Using VASP with PBEsol, we computed the formation energy, volume per atom and net spin moment per atom for a set of 9 crystals of space group I4/mmm, listed in the table that follows. Unlike the other columns, the mean atomic mass is taken straight from the formula.

| crystal | mean atomic mass (u) | formation energy (eV/atom) | volume per atom (Å³) | net moment per atom (μB) |
|---|---|---|---|---|
| Mn2FeCo5 | 57.55 | 0.04 | 11.0 | 2.12 |
| Fe2NiPt | 91.37 | −0.14 | 12.1 | 1.60 |
| Co3Pd2 | 77.93 | 0.07 | 12.2 | 1.18 |
| Mn3Hg2O5 | 64.60 | −1.00 | 12.7 | 1.08 |
| Fe2Co6NiSi3 | 50.69 | −0.40 | 10.5 | 1.00 |
| TbNi2B2C | 51.66 | −0.56 | 10.5 | 0.97 |
| Mn8Cr | 54.61 | 0.07 | 10.6 | 0.56 |
| Ni2Cu2Ru | 69.11 | 0.18 | 11.5 | 0.22 |
| BaMnSbP | 86.25 | −0.69 | 24.9 | 0.00 |

As a rule, though not without exceptions, a crystal with a larger volume per atom in this table also has a higher mean atomic mass. An exception to this trend shows up with Mn3Hg2O5 and Fe2NiPt. Although Mn3Hg2O5 has the larger volume per atom of the two (12.7 Å³ against 12.1 Å³), its mean atomic mass is lower, at 64.60 u against 91.37 u.